### Table: density of states near the Fermi level and maximum atomic spin moment for point defects in crystals that contain cobalt

We look at 11 point defects in crystals that contain cobalt in this table. The columns hold the density of states near the Fermi level and maximum atomic spin moment. Every value was calculated with VASP using PBEsol.

| crystal | crystal structure | defect | DOS within 0.4 eV of the Fermi level (states/eV per atom) | max. spin moment of an atom (μB) |
|---|---|---|---|---|
| AlCo | NiAs type | 5.56% In | 0.88 | 0.62 |
| CoCu4 | C2/m | 12.5% Ni | 0.79 | 1.46 |
| Co3Ni4Cu3 | P3m1 | 11.1% Fe | 0.94 | 2.59 |
| Al3CoNiIr | P4mm | 8.33% Ge | 0.41 | 0.49 |
| CoRuSi | P-62m | 11.1% Ni | 1.07 | 1.22 |
| Fe3Co5Pt8 | Amm2 | 20% Mn | 1.03 | 3.36 |
| NbAlCo2 | Heusler | Al-on-Nb antisite, cell of 32 atoms | 0.55 | 0.96 |
| Fe7Co4Ni3 | P4/mmm | 7.14% Cu | 0.98 | 2.73 |
| Co | hcp | 2.78% Zn | 0.97 | 1.60 |
| CoAg | R-3m | Cd-doped, cell of 32 atoms | 1.14 | 1.74 |
| FeCo2Pt | Pmmm | Fe-on-Pt antisite, cell of 32 atoms | 1.14 | 2.71 |

In this table, 3 crystals contain aluminium. Their mean density of states near the Fermi level is 0.61 states/eV per atom. The remaining crystals average 1.01 states/eV per atom. There is a trend here. As the density of states near the Fermi level goes up, the maximum atomic spin moment tends to go up too. Expect some exceptions.

The trend does not hold for every pair. Compare CoRuSi with 11.1% Ni with Co3Ni4Cu3 with 11.1% Fe. The density of states near the Fermi level of CoRuSi with 11.1% Ni is 1.07 states/eV per atom, that of Co3Ni4Cu3 with 11.1% Fe is 0.94 states/eV per atom. But the maximum atomic spin moment of CoRuSi with 11.1% Ni is smaller, at 1.22 μB against 2.59 μB. A further case is Cd-doped CoAg versus Fe7Co4Ni3 with 7.14% Cu. Cd-doped CoAg has the higher density of states near the Fermi level, 1.14 states/eV per atom compared with 0.98 states/eV per atom. Even so, its maximum atomic spin moment is smaller. It comes to 1.74 μB, while Fe7Co4Ni3 with 7.14% Cu has 2.73 μB.